# Results for point defects in crystals that contain arsenic: change in volume per atom and distance to the site's neighbours

Calculations with WC in GPAW yield the change in volume per atom and distance to the site's neighbours of 8 point defects in crystals that contain arsenic, which the table collects.

| crystal | crystal structure | defect | change in volume (%) | mean distance to neighbours (Å) |
|---|---|---|---|---|
| AlInAs2 | P-3m1 | 25% Sn | 6.733 | 3.0766 |
| KHgAs | P6_3/mmc | 25% Sn | 4.756 | 2.7060 |
| Ga2InAs2P | P3m1 | 25% Se | 2.318 | 2.6801 |
| InAs | R-3m | 25% Sn, +0.8% biaxial strain in the (111) plane | 0.525 | 2.8388 |
| Ga2AsP | R3m | S-doped, cell of 32 atoms | 0.392 | 2.4655 |
| Ga3AlAs4 | P-42m | Fe-doped, −1.2% biaxial strain in the (001) plane, cell of 32 atoms | −0.318 | 2.3643 |
| Ga3In3As5P | Pmm2 | Cd-doped, cell of 24 atoms | −0.663 | 2.5570 |
| Al2SbAs | P3m1 | 16.7% Zn | −0.893 | 2.4855 |

In most cases, where the distance to the site's neighbours is larger, the change in volume per atom is larger too. The tendency does not hold for Cd-doped Ga3In3As5P and S-doped Ga2AsP. Although Cd-doped Ga3In3As5P has a larger distance to the site's neighbours (2.5570 Å, compared with 2.4655 Å), its change in volume per atom is smaller: −0.663 % against 0.392 %. Of the crystals in the table, AlInAs2 with 25% Sn has the largest distance to the site's neighbours, 3.0766 Å, and Fe-doped Ga3AlAs4 the smallest distance to the site's neighbours, 2.3643 Å. The mean distance to the site's neighbours is 2.7881 Å for the 4 crystals that contain indium and 2.5053 Å for the others.